# Results for crystals that contain zinc: effective hole mass and volume per atom

CP2K 2026.2 was used with PBE to calculate the effective hole mass and volume per atom of 10 crystals that contain zinc. The table gives the results.

| crystal | structure | hole mass (mₑ) | volume per atom (Å³) |
|---|---|---|---|
| ZnPb2S3 | P3m1 | 0.664 | 29.813 |
| MgZn4CdO6 | C2 | 0.421 | 13.159 |
| BaSr7Zn4S12 | Pm | 0.689 | 24.794 |
| MgZnCdO3 | Cm | 0.590 | 13.925 |
| ZnGeAsP | I2_12_12_1 | 0.090 | 22.188 |
| Zn2In2O5 | P6_3/mmc | 2.547 | 13.610 |
| Zn2Cd2Se3S | Pm | 0.236 | 25.786 |
| Zn4TeSeS2 | I-42m | 0.257 | 23.386 |
| Zn4CdS5 | R3m | 0.516 | 21.400 |
| Zn3Pb5SeS7 | P3m1 | 1.571 | 29.328 |

For ZnPb2S3, the volume per atom is 29.813 Å³. No other crystal here reaches that. At the other end stands MgZn4CdO6, with 13.159 Å³. The effective hole mass and the volume per atom are not clearly related here. Averaged over the 3 crystals that contain oxygen, the volume per atom is 13.565 Å³. Averaged over the others, it is 25.242 Å³. PBE usually gives volumes slightly larger than measured. Densities therefore come out slightly too low.